The effective hole mass and minimum direct gap reported here for 9 crystals of space group Pc are calculated values. I obtained them with PBE, as implemented in VASP 6.6.1, and list them in the table. Unlike the other columns, the mean atomic mass is not a result of the calculations but is fixed by the formula.

| crystal | mean atomic mass (u) | hole mass (mₑ) | minimum direct gap (eV) |
|---|---|---|---|
| Ga3InN4 | 47.5 | 0.31 | 0.9 |
| Cd2SiSnN4 | 53.5 | 0.43 | 0.6 |
| Ga3AlN4 | 36.5 | 0.49 | 2.3 |
| HfSnS4 | 70.9 | 0.59 | 0.7 |
| MgZnSi2N4 | 25.2 | 1.15 | 3.9 |
| Cd2SiGeN4 | 47.7 | 1.15 | 1.5 |
| ZrSnO4 | 45.7 | 2.57 | 2.9 |
| LuTaO4 | 70.0 | 2.57 | 3.6 |
| NaLiAl2O4 | 18.5 | 2.98 | 4.4 |

The minimum direct gap and the effective hole mass broadly go together in this table. A larger minimum direct gap usually comes with a larger effective hole mass. This does not hold for MgZnSi2N4 and ZrSnO4. Although MgZnSi2N4 has the larger minimum direct gap (3.9 eV against 2.9 eV), its effective hole mass (1.15 mₑ) is smaller than that of ZrSnO4 (2.57 mₑ). The effective hole mass ranges from 0.31 mₑ for Ga3InN4 to 2.98 mₑ for NaLiAl2O4. The mean effective hole mass is 2.71 mₑ among the 3 crystals that contain oxygen and 0.69 mₑ among those that do not.